Computed lattice parameter b and formation energy across crystals of space group Pm that contain nickel

For 8 crystals of space group Pm that contain nickel, the lattice parameter b and formation energy were calculated with r2SCAN, using the unnamed plane-wave code, and the results are collected in the table. No calculation enters the mean atomic mass, which follows from the composition given by each formula.

| crystal | b (Å) | mean atomic mass (u) | formation energy (eV/atom) |
|---|---|---|---|
| Ti4Ni3RuSi4 | 3.67 | 48.4 | -0.849 |
| Ni8Si5Ge3 | 3.36 | 51.7 | -0.383 |
| Mn2FeCo2Ni7 | 3.55 | 57.9 | -0.144 |
| Ti4NiPt3Si8 | 3.58 | 66.3 | -0.494 |
| Ni2PdPtSi4 | 3.45 | 66.4 | -0.531 |
| Ni3IrSiGe3 | 3.45 | 76.8 | -0.353 |
| Ni3Pt5Si7Ge | 3.53 | 88.8 | -0.580 |
| Cd3Ni2Pt2Sn3 | 4.44 | 120.1 | -0.259 |

Of all crystals in the table, Mn2FeCo2Ni7 has the highest formation energy, at -0.144 eV/atom, and Ti4Ni3RuSi4 the lowest, at -0.849 eV/atom. Between the formation energy and the mean atomic mass, no consistent trend can be seen here.